This table covers 6 crystals of space group P4/nmm that contain rhodium. It gives their formation energy, density and lattice parameter a, calculated with PBEsol. The program was VASP 6.6.1.

\begin{tabular}{lrrr}
\hline
crystal & formation energy (eV/atom) & density (g/cm³) & a (Å) \\
\hline
TaRh & -0.397 & 14.9 & 3.255 \\
CoRh & 0.066 & 11.2 & 2.616 \\
MnCrCoRh & 0.104 & 9.1 & 4.088 \\
NiRhAs & -0.441 & 10.2 & 3.558 \\
CeRh2P2 & -1.185 & 8.5 & 4.109 \\
HfRhSiP & -0.857 & 9.3 & 3.694 \\
\hline
\end{tabular}

Of all entries, CeRh2P2 has the largest lattice parameter a: 4.109 Å. At the other end is CoRh, with 2.616 Å. As a rule, the density is lower where the lattice parameter a is larger. The rule is not strict. Not every pair fits. For TaRh the lattice parameter a is 3.255 Å and the density is 14.9 g/cm³. For CoRh they are 2.616 Å and 11.2 g/cm³. The density of TaRh is higher, although its lattice parameter a is larger.